## Results for point defects in crystals that contain niobium: density of states near the Fermi level and substitution energy

Calculations with PBE in VASP give the density of states near the Fermi level and substitution energy listed below for 13 point defects in crystals that contain niobium.

```
crystal      crystal structure                      defect  DOS within 0.4 eV of the Fermi level (states/eV per atom)  substitution energy (eV)
TaNbN2                     P-6  Hf-doped, cell of 36 atoms                                                       0.11                    -0.798
TiNbIr2O8                 Cmmm   F-doped, cell of 24 atoms                                                       0.30                    -0.296
TiTa2NbC4                  R3m  Mg-doped, cell of 32 atoms                                                       0.31                     2.958
Hf3Nb3Al2C4              P-3m1   N-doped, cell of 36 atoms                                                       0.32                    -0.581
TaNb2P3                  P-6m2  Mn-doped, cell of 24 atoms                                                       0.33                     1.913
TiNb2C3                   Immm  Si-doped, cell of 30 atoms                                                       0.34                     2.954
HfNbAlC                  P-3m1   N-doped, cell of 32 atoms                                                       0.36                    -0.740
TaNbC                     P3m1  Mo-doped, cell of 27 atoms                                                       0.38                     0.736
Nb4N3                   I4/mmm   S-doped, cell of 35 atoms                                                       0.43                     2.594
NbMoCN                    P3m1   P-doped, cell of 32 atoms                                                       0.44                     1.132
Nb3W                     Fm-3m  In-doped, cell of 32 atoms                                                       0.98                     0.278
Nb3Au                    Pm-3n  Li-doped, cell of 32 atoms                                                       1.13                     1.639
Nb3Ga                    Pm-3n  Hf-doped, cell of 32 atoms                                                       1.24                     0.024
```

There is no clear tendency linking the density of states near the Fermi level to the substitution energy here. Of all crystals listed, Mg-doped TiTa2NbC4 has the highest substitution energy (2.958 eV), while Hf-doped TaNbN2 has the lowest (-0.798 eV).

All defects considered are neutral. Their energies are given for atoms exchanged with the pure elements.